# Crystals that contain tantalum compared by density of states near the Fermi level and Fermi velocity

Calculated values of density of states near the Fermi level and Fermi velocity for 6 crystals that contain tantalum are collected in the table. The calculations used AM05 in Elk. The crystal structures were relaxed beforehand with another method, r2SCAN.

```
crystal,DOS within 0.2 eV of the Fermi level (states/eV per atom),mean Fermi velocity (×10⁵ m/s)
TaB2 (P6/mmm),0.332,8.762
TaRu (CsCl type),1.561,3.404
TaAg (P4/nmm),0.837,3.992
TaSiSnC (Pmm2),0.579,3.482
TaC (rock salt),0.309,9.700
TaAl (Cmmm),0.366,5.685
```

The density of states near the Fermi level and the Fermi velocity tend to move in opposite directions: a crystal whose density of states near the Fermi level is higher usually has a lower Fermi velocity. TaAg runs against this: its density of states near the Fermi level is higher than that of TaSiSnC (0.837 states/eV per atom against 0.579 states/eV per atom), yet its Fermi velocity, 3.992 ×10⁵ m/s, is higher than the 3.482 ×10⁵ m/s of TaSiSnC. Looking at the density of states near the Fermi level alone, the range runs from 0.309 states/eV per atom for TaC to 1.561 states/eV per atom for TaRu.